## Results for crystals of four elements: net spin moment per atom and formation energy

For 18 crystals of four elements, the table gives the net spin moment per atom and formation energy. These are calculated values, obtained with PBEsol in VASP 6.6.1.

```
crystal             net moment per atom (μB)  formation energy (eV/atom)
Li2V2Te3O3 (R3)                         0.39                     -1.2681
TiMnAl2O6 (R3)                          0.50                     -2.7519
PrMnCoSi2 (I-4m2)                       0.11                     -0.6370
ZnCr4SnC2 (P-6m2)                       0.16                     -0.0149
LiFe6SiGe3 (R3m)                        0.83                     -0.2801
Hf4Cu3SnO12 (Im-3)                      0.15                     -2.4207
HfCoWSi2 (I-4m2)                        0.19                     -0.3500
V3Mn3SnPb (P3m1)                        0.35                      0.1201
TiCrCN (Pmmm)                           0.00                     -0.8088
Na2CoNiO4 (C2/m)                        0.12                     -1.2983
MnFeH2O4 (Pmc2_1)                       0.13                     -1.3753
MnCrB7C (Pm)                            0.05                     -0.1781
Sr2IrSnO6 (P4/mmm)                      0.05                     -1.9408
YTa3Mn3Ge6 (P6mm)                       0.46                     -0.3155
La2TiNiO6 (Fm-3m)                       0.20                     -2.8954
Ti2TaVS8 (Cmm2)                         0.09                     -1.0602
ZrCuTeO6 (P4_2nm)                       0.11                     -1.7372
Mn2Cu2GeSb (Pmm2)                       0.89                      0.0939
```

In this table there is no clear relation between the net spin moment per atom and the formation energy. Crystals that contain germanium, 3 in this table, average 0.73 μB in net spin moment per atom, while the others average 0.17 μB.

One caution: calculations of this type do not show which of these crystals can be made, and some of them exist only on paper.